# Shear modulus and mean nearest-neighbour distance of crystals of space group Pmmm that contain gold

This table gathers calculated values of the shear modulus and mean nearest-neighbour distance for 19 crystals of space group Pmmm that contain gold. All of them come from PET-OMat-S calculations run in UPET.

| crystal | shear modulus (GPa) | mean nearest-neighbour distance (Å) |
|---|---|---|
| Fe4Co2AgAu | 49.0 | 2.479 |
| Fe2CoAu | 52.2 | 2.483 |
| Ni3Au | 56.0 | 2.488 |
| Zn6Ni5Au | 55.8 | 2.545 |
| Ni2AuIr | 77.3 | 2.576 |
| Fe2Co3Au3 | 61.4 | 2.624 |
| Fe2Ni3Au3 | 43.9 | 2.626 |
| Mn2AlAu | 55.4 | 2.672 |
| MnAlNiAu | 49.2 | 2.684 |
| Al3GaAu2 | 21.5 | 2.684 |
| Zn4AuPd2Pt | 46.8 | 2.694 |
| CuAuPd4Sn2 | 36.1 | 2.806 |
| InNiAu2 | 28.6 | 2.879 |
| InCuAu2 | 19.5 | 2.882 |
| CuAgAuSn | 15.3 | 2.911 |
| InAu2Pd | 25.7 | 2.918 |
| Ce4Cu2AgAu | 30.6 | 2.945 |
| Ce4CdCu2Au | 32.3 | 2.947 |
| Ce4Cu2AuPd | 23.2 | 2.955 |

Looking at the mean nearest-neighbour distance column, Ce4Cu2AuPd stands at the top with 2.955 Å, whereas Fe4Co2AgAu, at 2.479 Å, has the smallest mean nearest-neighbour distance of the table. As a broad tendency, the crystals with a higher shear modulus are the ones with a smaller mean nearest-neighbour distance, though not in every case. The comparison between Fe2Co3Au3 and Fe4Co2AgAu departs from this pattern, since Fe2Co3Au3 has the higher shear modulus, 61.4 GPa against 49.0 GPa, while its mean nearest-neighbour distance is larger, 2.624 Å against 2.479 Å.